Band gap and lattice parameter a of crystals of the CdI2 type, a worked exercise

Consider the following 7 crystals of the CdI2 type. Their band gap and lattice parameter a were calculated using VASP 6.6.1 at the optB86b-vdW level, and the results are given in the table.

```
crystal,band gap (eV),a (Å)
NbTe2,0.000,3.6670
PtTe2,0.000,4.0690
GeSe2,0.000,3.6273
PtS2,0.294,3.5842
HfSe2,0.349,3.7333
HfS2,0.945,3.6122
SnS2,1.204,3.6815
```

No clear tendency links the band gaps to the lattice parameters a of these crystals. Splitting the table, the mean lattice parameter a is 3.6260 Å for the 3 crystals that contain sulfur and 3.7741 Å for the remaining ones.